Calculations with PBE in CP2K gave the density of states near the Fermi level and defect formation energy of 14 ruthenium vacancies in crystals that contain ruthenium, which are collected in this table.

| crystal | crystal structure | defect | DOS within 0.4 eV of the Fermi level (states/eV per atom) | defect formation energy (eV) |
|---|---|---|---|---|
| Pt3Ru5 | Pmm2 | Ru vacancy (site 4 of 5), cell of 31 atoms | 1.2 | 1.7 |
| Ru | fcc | Ru vacancy, cell of 26 atoms | 1.1 | 2.5 |
| NbRu3 | Cu3Au type | Ru vacancy, cell of 31 atoms | 1.1 | 2.1 |
| AlRhRu | I4mm | Ru vacancy, cell of 26 atoms | 1.1 | 0.7 |
| AlGa5Ru6 | Pmmm | Ru vacancy (next to 8 Ga), cell of 23 atoms | 0.7 | 0.4 |
| AlRu | CsCl type | Ru vacancy, cell of 31 atoms | 0.7 | 1.6 |
| LaAlRu | Imma | Ru vacancy, +2.25% biaxial strain in the (001) plane, cell of 23 atoms | 0.7 | 0.9 |
| TaRuN | P4/nmm | Ru vacancy, cell of 23 atoms | 0.6 | 0.6 |
| RuO2 | P4_2/mnm | Ru vacancy, cell of 23 atoms | 0.6 | 2.7 |
| NbRu3O8 | Cmmm | Ru vacancy (site 1 of 2), cell of 23 atoms | 0.6 | 2.4 |
| ZrRu | CsCl type | Ru vacancy, cell of 31 atoms | 0.4 | 0.6 |
| Al8CoCuRu2 | P4/mmm | Ru vacancy (next to 8 Al and 2 Co), cell of 23 atoms | 0.4 | 2.4 |
| MgRuSn4 | I4/mcm | Ru vacancy, cell of 23 atoms | 0.4 | 1.9 |
| PdRuSi4 | R-3m | Ru vacancy, cell of 23 atoms | 0.4 | 2.3 |

The defect formation energy and the density of states near the Fermi level appeared unrelated across the table. Of the crystals in the table, the Ru vacancy in RuO2 had the highest defect formation energy, at 2.7 eV, and the Ru vacancy in AlGa5Ru6 the lowest, at 0.4 eV. The defects carried no charge. Their energies referred to exchange of atoms with the pure elements.